### Table of films with (110) faces with computed ionisation energy and band gap

We computed ionisation energy and band gap with optB88-vdW in SIESTA for 6 films with (110) faces, and the table gives the results. The structures used here had already been relaxed with r2SCAN.

| crystal | crystal structure | film | ionisation energy (eV) | band gap (eV) |
|---|---|---|---|---|
| Al4CO4(110) | Cmc2_1 | 9.6 Å | 4.32 | 0.2 |
| InSb(110) | zinc blende | 11.5 Å | 4.53 | 0.6 |
| ZnSnSb2(110) | I-42d | 4.4 Å | 4.85 | 0.6 |
| Ba2MgSO6(110) | Fm-3m | 8.2 Å | 4.77 | 1.1 |
| SiGe(110) | zinc blende | 7.9 Å, H-capped | 4.71 | 1.4 |
| Rb2SiF6(110) | Fm-3m | 8.9 Å | 8.13 | 6.9 |

For the band gap, the extremes are Rb2SiF6(110) (6.9 eV) and Al4CO4(110) (0.2 eV). There is a clear tendency in the table for a larger band gap to come with a higher ionisation energy. The tendency does not hold for SiGe(110) and ZnSnSb2(110). The band gap is 1.4 eV for SiGe(110) and 0.6 eV for ZnSnSb2(110), while the ionisation energy is 4.71 eV and 4.85 eV respectively, so the ionisation energy of SiGe(110) is lower.